All values in the table below are results of calculations with LDA in CP2K 2026.2. They give the density of states near the Fermi level and work function of 17 films that contain cobalt. The geometries on which these values rest were obtained by relaxation with PBE.

```
crystal,crystal structure,film,DOS within 0.2 eV of the Fermi level (states/eV per atom),work function (eV)
VCoSi(010),Pnma,7.1 Å,1.36,4.953
AlCo(001),P2_13,11.5 Å,1.16,4.614
TiCo6Ge6(10-11),P6/mmm,3.8 Å,1.14,4.579
TiCo2Sn(110),Heusler,4.3 Å,0.98,4.316
TiCoSi(10-10),P-62m,20.9 Å,0.89,4.009
CoB(001),Pnma,7.8 Å,0.81,5.260
Al2CoNi(110),P4/mmm,4.1 Å,0.80,4.850
CoAgAs2(11-20),P-3m1,3.8 Å,0.79,4.776
CoNiSi2(110),Pmm2,4.4 Å,0.78,5.112
Al2CoAg(110),P4/mmm,4.1 Å,0.71,4.709
CoNiB2(010),Amm2,5.8 Å,0.69,5.109
Ga3Co(100),P4_2/mnm,12.5 Å,0.55,4.662
Co2NiSi6(100),Immm,3.8 Å,0.54,4.867
CoNiSi3Ge(11-20),R3m,3.9 Å,0.53,4.711
CoNiGe2(010),Pmc2_1,6.0 Å,0.49,4.449
VCoNiSi6(100),I4mm,7.2 Å,0.48,4.810
ZrCoH3(100),Cmcm,3.5 Å,0.42,4.041
```

No systematic dependence of the work function on the density of states near the Fermi level can be discerned among the crystals listed. The mean density of states near the Fermi level is 1.00 states/eV per atom over the 3 crystals that contain titanium and 0.72 states/eV per atom over the remaining ones. With respect to the density of states near the Fermi level, the extremes are VCoSi(010) at 1.36 states/eV per atom and ZrCoH3(100) at 0.42 states/eV per atom.